## Calculated substitution energy, change in volume per atom and distance to the site's neighbours for antimony-doped crystals

Below are the substitution energy, change in volume per atom and distance to the site's neighbours for 16 antimony-doped crystals. All values were calculated with PET-OMAD-S using UPET 0.3.1.

| crystal | crystal structure | defect | substitution energy (eV) | change in volume (%) | mean distance to neighbours (Å) |
|---|---|---|---|---|---|
| MgPb2 | P-6m2 | Sb-doped, cell of 24 atoms | -0.1 | -0.4 | 3.302 |
| SnPbSeS | R3m | Sb-doped, cell of 28 atoms | 0.9 | -0.6 | 2.852 |
| Se | C2 | Sb-doped, +2% biaxial strain in the (11-20) plane, cell of 24 atoms | -0.2 | 0.8 | 2.706 |
| Ge11Sn5 | Pmm2 | Sb-doped, cell of 32 atoms | 0.4 | 0.5 | 2.688 |
| Nb4As3P | Cm | Sb-doped, cell of 48 atoms | 2.2 | 1.3 | 2.687 |
| TiSi | Pnma | Sb-doped, cell of 32 atoms | 1.9 | 2.2 | 2.684 |
| MoSiAs | P4/nmm | Sb-doped, cell of 24 atoms | 2.3 | 3.3 | 2.659 |
| Si2GeSn | P3m1 | Sb-doped, cell of 32 atoms | 0.3 | 0.3 | 2.657 |
| HgZnTe2 | I-42d | Sb-doped, cell of 32 atoms | 0.9 | -0.2 | 2.635 |
| SiGe | P3m1 | Sb-doped, cell of 24 atoms | 0.8 | 2.2 | 2.593 |
| Ge3C | P-3m1 | Sb-doped, cell of 32 atoms | 1.2 | 2.1 | 2.530 |
| Nb8N5 | Cmmm | Sb-doped, cell of 26 atoms | 4.7 | 2.2 | 2.339 |
| Hf2NbN3 | P-3m1 | Sb-doped, cell of 24 atoms | 5.6 | 2.9 | 2.297 |
| CoSnO2 | R-3m | Sb-doped, cell of 28 atoms | 0.5 | 0.4 | 2.234 |
| Si7SnC8 | F-43m | Sb-doped, cell of 32 atoms | 2.9 | 2.5 | 2.096 |
| Si3Ge3N8 | R-3m | Sb-doped, cell of 28 atoms | 5.2 | 4.4 | 2.050 |

For the substitution energy, the extremes are Sb-doped Hf2NbN3 at 5.6 eV and Sb-doped Se at -0.2 eV. In most cases, a crystal with a larger change in volume per atom also has a higher substitution energy.

The tendency does not hold for Sb-doped Se and Sb-doped SnPbSeS: Sb-doped Se has the larger change in volume per atom, 0.8 % against -0.6 %, but a lower substitution energy, -0.2 eV against 0.9 eV. Averaged over the 3 crystals that contain nitrogen, the substitution energy is 5.2 eV, compared with 1.1 eV for the rest. All defects here are neutral. Their energies refer to atoms exchanged with the pure elements.